Band gaps of crystals of space group R-3c

Listed are 13 crystals of space group R-3c with their band gaps, as calculated with r2SCAN in GPAW. Structures had previously been relaxed with PBE. The mean atomic mass is not a calculated result but follows from the chemical formula.

| crystal | mean atomic mass (u) | band gap (eV) |
|---|---|---|
| In2Se3 | 93 | 0.00 |
| LiBiS3 | 62 | 0.00 |
| Al5Ru | 39 | 0.00 |
| CuIrO3 | 61 | 0.00 |
| CuOsO3 | 60 | 0.00 |
| LiBiSe3 | 91 | 0.00 |
| LiBiO3 | 53 | 0.83 |
| TaCuO3 | 58 | 0.85 |
| NaSr3BiO6 | 54 | 2.29 |
| AlGaO3 | 29 | 3.52 |
| GaBO3 | 26 | 4.39 |
| LuAlO3 | 50 | 5.89 |
| AlF3 | 21 | 8.59 |

Crystals with a higher mean atomic mass generally have a smaller band gap. TaCuO3 departs from this: its mean atomic mass is higher than that of Al5Ru (58 u against 39 u), yet its band gap is larger (0.85 eV against 0.00 eV). For the 4 crystals that contain aluminium, the mean band gap is 4.50 eV, against 0.93 eV for the others.